Worked example: defect formation energy, outward shift of the neighbours and maximum shift of a host atom for gallium vacancies

Below are 9 gallium vacancies. Their defect formation energy, outward shift of the neighbours and maximum shift of a host atom were computed at the PET-OMat-S level with UPET 0.3.1.

| crystal | crystal structure | defect | defect formation energy (eV) | mean outward shift of neighbours (Å) | max. shift of a host atom (Å) |
|---|---|---|---|---|---|
| Ga4InSbP4 | R3m | Ga vacancy (site 3 of 4), cell of 29 atoms | 3.9 | 0.0 | 0.200 |
| Ga3AlAs4 | Pmm2 | Ga vacancy (site 2 of 2), cell of 31 atoms | 3.2 | -0.2 | 0.210 |
| GaAs | I-4m2 | Ga vacancy, −2% biaxial strain in the (001) plane, cell of 31 atoms | 2.1 | -0.3 | 0.278 |
| ZnGa2Te4 | I-4 | Ga vacancy (site 1 of 2), cell of 34 atoms | 2.6 | -0.3 | 0.297 |
| Ga3In3SbAs5 | P3m1 | Ga vacancy (site 1 of 3), cell of 35 atoms | 2.8 | -0.1 | 0.368 |
| AlGa3AsP3 | R3m | Ga vacancy, cell of 31 atoms | 4.0 | -0.2 | 0.377 |
| GaIn2Sb3 | Imm2 | Ga vacancy, cell of 29 atoms | 1.9 | -0.3 | 0.425 |
| Al2Ga4PN5 | P3m1 | Ga vacancy (site 3 of 4), cell of 35 atoms | -0.5 | -0.3 | 0.475 |
| AlGa3AsN3 | P3m1 | Ga vacancy (next to 3 N), cell of 31 atoms | 0.2 | -0.1 | 2.153 |

For the Ga vacancy in AlGa3AsP3 the defect formation energy is 4.0 eV, the highest value in the table. For the Ga vacancy in Al2Ga4PN5 it is -0.5 eV, the lowest value. A tendency appears when we sort by the defect formation energy. As the defect formation energy becomes higher, the maximum shift of a host atom mostly becomes smaller. An exception to the trend: the Ga vacancy in AlGa3AsP3 has a higher defect formation energy than the Ga vacancy in GaAs (4.0 eV against 2.1 eV), but a larger maximum shift of a host atom (0.377 Å against 0.278 Å).

The defects are neutral. Their energies are for atoms exchanged with the pure elements.